The minimum optical phonon frequency, bulk modulus, shear modulus and band gap of crystals that contain phosphorus

Below are calculated values of the minimum optical phonon frequency, bulk modulus, shear modulus and band gap for 10 crystals that contain phosphorus. The method is rev-vdW-DF2, and the program is CP2K.

```
crystal,structure,min. optical phonon at Γ (cm⁻¹),bulk modulus (GPa),shear modulus (GPa),band gap (eV)
K2Pb2SbP,P3m1,31,21,12,0.4
Ag2PbPI,P3m1,40,39,15,0.7
K2Sn2SbP,P3m1,38,25,15,0.3
KSnP,P6_3mc,41,28,19,0.7
In2BP3,I-4m2,50,78,37,0.3
Al5As3P2,R3m,55,73,43,1.4
BaPd2P2,I4/mmm,42,90,44,0.0
Al3AsP2,I-4m2,106,78,45,1.5
TaNbP2,Imm2,157,199,115,0.0
B3AsP2,Imm2,221,150,149,1.2
```

Most crystals with a higher minimum optical phonon frequency also have a higher shear modulus. The rule is not strict. Compare In2BP3 with BaPd2P2. The minimum optical phonon frequency is higher for In2BP3 (50 cm⁻¹) than for BaPd2P2 (42 cm⁻¹). Still, the shear modulus of In2BP3 is lower, at 37 GPa against 44 GPa.